## Density of states near the Fermi level and surface energy, calculated for films with (001) faces that contain silicon

This brief covers 11 films with (001) faces that contain silicon. Their density of states near the Fermi level and surface energy were calculated with PBEsol, run in GPAW 26.7.0.

```
crystal        crystal structure    film  DOS within 0.2 eV of the Fermi level (states/eV per atom)  surface energy (J/m²)
HfTiSi4(001)                P2/c   6.0 Å                                                       0.64                  2.029
HfSi2(001)                  Cmcm   7.3 Å                                                       0.36                  1.730
TiNiSi(001)                 Pnma  13.9 Å                                                       0.69                  2.921
TiCoSi(001)                 Pnma  10.2 Å                                                       1.05                  3.015
CoPtSiGe(001)               P2_1  16.5 Å                                                       0.40                  1.097
Ru2Si(001)                  Pnma  14.8 Å                                                       0.84                  2.667
Ti2MoSi6(001)               C222  13.0 Å                                                       0.61                  2.172
WSi2(001)                 I4/mmm   3.9 Å                                                       1.13                  2.675
Fe2Si(001)                I4/mmm   4.4 Å                                                       1.08                  3.120
NiSi(001)                  P2_13  11.2 Å                                                       0.34                  1.037
Ni2SiGe(001)              P2_1/m  17.0 Å                                                       0.35                  1.655
```

As a tendency, a higher surface energy goes with a higher density of states near the Fermi level. TiCoSi(001) and WSi2(001) run against this: TiCoSi(001) has the higher surface energy (3.015 J/m² against 2.675 J/m²), yet its density of states near the Fermi level is lower, 1.05 states/eV per atom against 1.13 states/eV per atom. The surface energy of Fe2Si(001) is the highest in the table, at 3.120 J/m², and that of NiSi(001) the lowest, at 1.037 J/m².